The following table collects effective hole mass, maximum zone-centre phonon frequency without LO shift and band gap for 6 crystals of space group Cm that contain nitrogen. These are calculated values, obtained with PBEsol using the unnamed code.

| crystal | hole mass (mₑ) | max. phonon at Γ, no LO shift (cm⁻¹) | band gap (eV) |
|---|---|---|---|
| ScGa2B3N6 | 1.7 | 1058.83 | 2.43 |
| InBN2 | 0.4 | 1041.27 | 0.87 |
| ScIn2BN4 | 0.3 | 856.06 | 0.65 |
| Sc3AlGaN5 | 0.5 | 692.98 | 0.59 |
| GaInN2 | 0.2 | 666.01 | 0.46 |
| Y2ScInN4 | 0.6 | 585.69 | 0.90 |

The band gap of ScGa2B3N6, 2.43 eV, is the largest in the table, while that of GaInN2, 0.46 eV, is the smallest. There is a tendency in the table for the band gap to be larger where the effective hole mass is larger.

The tendency is not without exceptions. Compare Sc3AlGaN5 with InBN2: the effective hole mass of Sc3AlGaN5, 0.5 mₑ, is larger than the 0.4 mₑ of InBN2, and yet the band gap of Sc3AlGaN5, 0.59 eV, is smaller than that of InBN2, 0.87 eV. If we take the 3 crystals that contain boron, their mean band gap is 1.32 eV. For the remaining crystals it is 0.65 eV.